The table below collects the formation energy, density and volume per atom for 15 crystals of space group I4/mmm, computed with SevenNet-l3i5 in SevenNet. Unlike the other columns, the mean atomic mass follows from the formula alone.

| crystal | formation energy (eV/atom) | density (g/cm³) | volume per atom (Å³) | mean atomic mass (u) |
|---|---|---|---|---|
| Mg3Zn2O5 | -2.144 | 4.765 | 9.89 | 28.37 |
| NaCuO | -1.012 | 3.662 | 15.50 | 34.18 |
| Sr2AlO4 | -2.669 | 4.784 | 13.20 | 38.03 |
| Ti3Al | -0.278 | 4.228 | 16.75 | 42.65 |
| MgCd2N2 | 0.354 | 5.870 | 15.68 | 55.43 |
| Co5Ni4 | -0.042 | 9.149 | 10.68 | 58.83 |
| Sr2Ti2Sb2OF2 | -2.267 | 5.213 | 20.12 | 63.17 |
| YRu2Si2 | -0.919 | 6.849 | 16.84 | 69.44 |
| Cs2CdCl2F2 | -2.053 | 3.743 | 30.87 | 69.59 |
| TmAg2B2C | -0.044 | 8.402 | 13.78 | 69.72 |
| SrCu2Ge2 | -0.373 | 6.324 | 18.90 | 71.99 |
| MoGe2 | -0.170 | 8.655 | 15.43 | 80.40 |
| BaMo2As2 | -0.552 | 6.873 | 23.15 | 95.81 |
| BaRu2As2 | -0.711 | 7.416 | 21.91 | 97.86 |
| AlIr7 | -0.225 | 19.775 | 14.41 | 171.57 |

Nothing in the table has a density above that of AlIr7, 19.775 g/cm³, or below that of NaCuO, 3.662 g/cm³. Broadly, crystals with a higher density also have a higher mean atomic mass, though not every pair follows this. One exception is Co5Ni4 against SrCu2Ge2: Co5Ni4 has the higher density (9.149 g/cm³ against 6.324 g/cm³), yet its mean atomic mass is lower, 58.83 u against 71.99 u. The heavier atoms of SrCu2Ge2 would push its density up, but they take up more room, 18.90 Å³ per atom against 10.68 Å³ for Co5Ni4. Density is mean atomic mass over volume per atom, so SrCu2Ge2 ends up less dense.